## Results for crystals of space group R3m: net spin moments per atom

The following values of net spin moments per atom were obtained from HSE06 calculations in the unnamed plane-wave code for 14 crystals of space group R3m. The structures entering these calculations were taken from an earlier relaxation with PBEsol. The mean atomic masses are obtained from the formulas, not from the calculations.

\begin{tabular}{lrr}
\hline
crystal & net moment per atom (μB) & mean atomic mass (u) \\
\hline
Mn3PO7 & 1.09 & 27.98 \\
MnFeSeS & 1.25 & 55.45 \\
Fe3PO7 & 1.36 & 28.23 \\
MgMnSeS & 1.25 & 47.57 \\
CdCu3SiSnO8 & 0.21 & 41.27 \\
CrMo2Si2N5 & 0.26 & 37.01 \\
Cr3PO7 & 0.82 & 27.18 \\
MnCdSeS & 1.25 & 69.59 \\
HfVN2 & 0.41 & 64.36 \\
BiFeO3 & 1.00 & 62.56 \\
SmYO2F2 & 0.83 & 51.54 \\
PrYO2F2 & 0.33 & 49.97 \\
TiCrCN & 0.68 & 31.47 \\
GaInCuO4 & 0.14 & 44.58 \\
\hline
\end{tabular}

No clear connection between the mean atomic mass and the net spin moment per atom can be seen among these crystals. Among these crystals, the net spin moment per atom of Fe3PO7 is the largest, at 1.36 μB. That of GaInCuO4 is the smallest, at 0.14 μB. Averaged over the 4 crystals that contain manganese, the net spin moment per atom is 1.21 μB. For the remaining crystals the mean is 0.60 μB.